## Summary of calculated elastic constant C13 and minimum optical phonon frequency in crystals of four elements

For 11 crystals of four elements, the table gives the elastic constant C13 and minimum optical phonon frequency. These are calculated values, obtained with PBEsol in the unnamed code.

| crystal | structure | C13 (GPa) | min. optical phonon at Γ (cm⁻¹) |
|---|---|---|---|
| AlRhRuW | P4mm | 215 | 137.9 |
| TiCo3Rh3Mo | P4mm | 198 | 149.4 |
| TaNbVN3 | P-6 | 150 | 189.9 |
| LiAgB2O4 | I-4 | 144 | 133.4 |
| Al5Ni2PtRu2 | P4/mmm | 141 | 68.6 |
| InAuPdGe | P3m1 | 111 | 78.9 |
| TiZnCu2S4 | I-42m | 77 | 69.8 |
| Lu4Zn2CuIr | R-3m | 56 | 69.4 |
| Al4GaAsP4 | R3m | 44 | 55.8 |
| ZrZn4Sb2As2 | P4/mmm | 43 | 26.9 |
| Al2GaBiAs2 | P3m1 | 30 | 37.3 |

There is a tendency for the elastic constant C13 and the minimum optical phonon frequency to rise together, so a higher elastic constant C13 usually comes with a higher minimum optical phonon frequency. One exception is AlRhRuW, with an elastic constant C13 of 215 GPa and a minimum optical phonon frequency of 137.9 cm⁻¹, compared with TaNbVN3, with an elastic constant C13 of 150 GPa and a minimum optical phonon frequency of 189.9 cm⁻¹. Its elastic constant C13 is higher, but its minimum optical phonon frequency is lower.